Calculated formation energy, maximum zone-centre phonon frequency without LO shift and mean nearest-neighbour distance of crystals of three elements

The formation energy, maximum zone-centre phonon frequency without LO shift and mean nearest-neighbour distance of 15 crystals of three elements are collected here. Each value is the result of a calculation with MACE-MPA-0 in MACE 0.3.16.

```
crystal                formation energy (eV/atom)  max. phonon at Γ, no LO shift (cm⁻¹)  mean nearest-neighbour distance (Å)
MgNb2O6 (P-42_1m)                           -2.78                                853.38                                1.951
Sr2SO5 (C2/m)                               -2.46                               1080.09                                1.793
BSbO3 (P2_1/m)                              -1.97                               1147.43                                1.504
ZnGeO2 (Cmc2_1)                             -1.25                                520.80                                1.923
LaCoP3 (C2/m)                               -0.52                                460.31                                2.282
GaPd4Ge (P-6m2)                             -0.51                                210.33                                2.603
NbMo7N8 (P3m1)                              -0.45                                635.91                                2.174
ZrCoBi (half-Heusler)                       -0.41                                222.24                                2.689
Cd2AsCl (P3m1)                              -0.41                                206.30                                2.651
NbV3C4 (P4/mmm)                             -0.41                                657.44                                2.069
AlAuS2 (P-3m1)                              -0.36                                346.92                                2.528
Ni4SiGe3 (Cm)                               -0.31                                341.58                                2.404
Mg3Zn3P4 (P-43m)                            -0.29                                307.77                                2.513
Fe2NiPt (Cmmm)                              -0.13                                255.50                                2.623
CoCuPt2 (P2/m)                              -0.04                                227.08                                2.659
```

- The maximum zone-centre phonon frequency without LO shift mostly runs against the mean nearest-neighbour distance. A larger mean nearest-neighbour distance usually comes with a lower maximum zone-centre phonon frequency without LO shift.
- Compare ZrCoBi with Cd2AsCl. With 2.689 Å against 2.651 Å, ZrCoBi has the larger mean nearest-neighbour distance. Its maximum zone-centre phonon frequency without LO shift, however, is higher, at 222.24 cm⁻¹ against 206.30 cm⁻¹.
- ZrCoBi has the largest mean nearest-neighbour distance in the table, 2.689 Å. The smallest mean nearest-neighbour distance belongs to BSbO3, at 1.504 Å.